We calculated the elastic constant C11 and density of states near the Fermi level of 17 crystals of space group R3m using PBEsol as implemented in the unnamed plane-wave code, and the results are collected in the following table.

| crystal | C11 (GPa) | DOS within 0.2 eV of the Fermi level (states/eV per atom) |
|---|---|---|
| ZnTlAsSe | 87.2 | 0.03 |
| Ga5Sb4As | 101.0 | 0.04 |
| InBAsN | 225.2 | 0.04 |
| AlB4As2P3 | 249.9 | 0.07 |
| CuGeAsTe | 86.1 | 0.29 |
| CuAgSn | 103.9 | 0.33 |
| HfTiN2 | 324.8 | 0.38 |
| GaAgSn | 65.3 | 0.39 |
| NaMoSO | 216.2 | 0.40 |
| ZrTiSi | 122.4 | 0.45 |
| TiNbN2 | 301.0 | 0.54 |
| TiWN | 444.8 | 0.55 |
| BaNiCu2 | 150.2 | 0.56 |
| NbWC | 462.6 | 0.59 |
| HfTaC | 357.2 | 0.60 |
| VWCS | 347.6 | 0.75 |
| TiVC | 333.8 | 0.85 |

In general, a higher elastic constant C11 goes along with a higher density of states near the Fermi level in this set. Not all pairs follow the trend. For InBAsN, the elastic constant C11 is higher than for GaAgSn (225.2 GPa against 65.3 GPa), while the density of states near the Fermi level of InBAsN (0.04 states/eV per atom) is lower than that of GaAgSn (0.39 states/eV per atom). Among the crystals in the table, TiVC has the highest density of states near the Fermi level (0.85 states/eV per atom), whereas ZnTlAsSe has the lowest (0.03 states/eV per atom). A mean density of states near the Fermi level of 0.09 states/eV per atom is found for the 5 crystals that contain arsenic, against 0.53 states/eV per atom for the remaining crystals.